# Effective hole mass and density in crystals that contain tin, calculated values

Calculated data: effective hole mass and density of 7 crystals that contain tin. Method: GFN1-xTB. Program: tblite 0.8.0.

| crystal | structure | hole mass (mₑ) | density (g/cm³) |
|---|---|---|---|
| Si5SnC6 | Pm | 0.89 | 4.0 |
| TiSi8SnC10 | Pm | 1.20 | 3.7 |
| Ge5SnC6 | Cm | 0.48 | 6.1 |
| Si6SnC7 | R3m | 1.22 | 3.8 |
| Si9SnC2 | P3 | 0.96 | 3.0 |
| Si5Ge6Sn | Cm | 0.16 | 4.0 |
| Si5Ge6Sn | C2 | 0.17 | 4.1 |

- For density, the top value is 6.1 g/cm³, for Ge5SnC6. The bottom value is 3.0 g/cm³, for Si9SnC2.
- A higher density mostly goes with a smaller effective hole mass in this table.
- Compare Ge5SnC6 with Si5Ge6Sn (Cm). Ge5SnC6 has the higher density (6.1 g/cm³ against 4.0 g/cm³), but its effective hole mass is larger (0.48 mₑ against 0.16 mₑ).
- Split the table by whether the crystals contain germanium. The 3 that do have a mean density of 4.7 g/cm³. The others average 3.6 g/cm³.